Here we compare 6 crystals of space group I-4m2 that contain oxygen by their band gaps. The values are not measured but calculated, with TASK in GPAW 26.7.0. The calculations use structures that had previously been relaxed with PBEsol. The mean atomic mass needs no calculation of this kind, since it follows from the formula alone.

```
crystal    mean atomic mass (u)  band gap (eV)
HfSi2PbO8                 47.49           2.36
HfSi2SnO8                 40.11           4.60
ZrGeO4                    37.98           4.41
ZrTiO4                    33.85           3.07
YScP2O8                   26.98           5.51
Sc2AsPO8                  26.98           5.47
```

- Crystals with a higher mean atomic mass mostly have a smaller band gap.
- Not every pair fits, however. For HfSi2SnO8 and ZrTiO4 the mean atomic mass is 40.11 u and 33.85 u, and the band gap is 4.60 eV and 3.07 eV, so the higher mean atomic mass here goes with the larger band gap.
- No crystal in the table exceeds YScP2O8 in band gap, which reaches 5.51 eV there, and none falls below HfSi2PbO8, at 2.36 eV.